This table holds change in volume per atom and distance to the site's neighbours for 13 point defects in crystals that contain tungsten, all calculated in the unnamed code at the PBEsol level.

```
crystal	crystal structure	defect	change in volume (%)	mean distance to neighbours (Å)
TaW	P2/m	V-doped, cell of 32 atoms	-0.791	2.729
Pt2W	Immm	Ta-doped, cell of 27 atoms	0.484	2.778
Pt2WMo	Pmm2	Pb-doped, cell of 32 atoms	1.554	2.849
Ta2NbAl12W	Pmmm	Zn-doped, cell of 32 atoms	-0.328	2.792
W3MoO12	P4	Nb-doped, cell of 32 atoms	4.152	1.920
Al2WMo5	P-4m2	Mn-doped, cell of 32 atoms	-0.992	2.833
WMoSi4C6	P3m1	B-doped, cell of 48 atoms	-1.333	1.739
WO3	P6/mmm	16.7% Hf	3.896	2.036
VW3Si6Ge2	C2/m	Ga-doped, cell of 36 atoms	0.544	2.651
HfTi2WO8	Pm	Sc-doped, cell of 48 atoms	3.081	2.071
BaCaW2O8	I-4	In-doped, cell of 48 atoms	0.252	2.554
W3Mo2N5	Cm	11.1% Ta	0.389	2.170
TiWO5	Pmn2_1	10% F	-0.023	2.008
```

Distance to the site's neighbours and change in volume per atom show no clear relation in this table. Pb-doped Pt2WMo has the largest distance to the site's neighbours, 2.849 Å. B-doped WMoSi4C6 has the smallest, 1.739 Å.